### The lattice parameter b, mean nearest-neighbour distance and minimum direct gap of crystals of space group C2/m that contain bromine

Here we collect 6 crystals of space group C2/m that contain bromine and list their lattice parameter b, mean nearest-neighbour distance and minimum direct gap. All values were calculated with PBE, using SIESTA.

| crystal | b (Å) | mean nearest-neighbour distance (Å) | minimum direct gap (eV) |
|---|---|---|---|
| Cs2BrCl | 5.0655 | 3.5587 | 4.51 |
| LiAg3Br4 | 4.0746 | 2.8603 | 1.49 |
| CdBiS2Br | 4.0778 | 2.6800 | 1.71 |
| InCdS2Br | 3.8898 | 2.6648 | 1.44 |
| CdSbS2Br | 3.9981 | 2.6295 | 1.58 |
| Li4BrCl3 | 3.7094 | 2.5704 | 5.50 |

In most cases, going to a crystal with a larger mean nearest-neighbour distance also brings a larger lattice parameter b. LiAg3Br4 and CdBiS2Br run against this: LiAg3Br4 has the larger mean nearest-neighbour distance (2.8603 Å against 2.6800 Å), yet its lattice parameter b is smaller (4.0746 Å against 4.0778 Å). The lattice parameter b runs from 3.7094 Å for Li4BrCl3 up to 5.0655 Å for Cs2BrCl.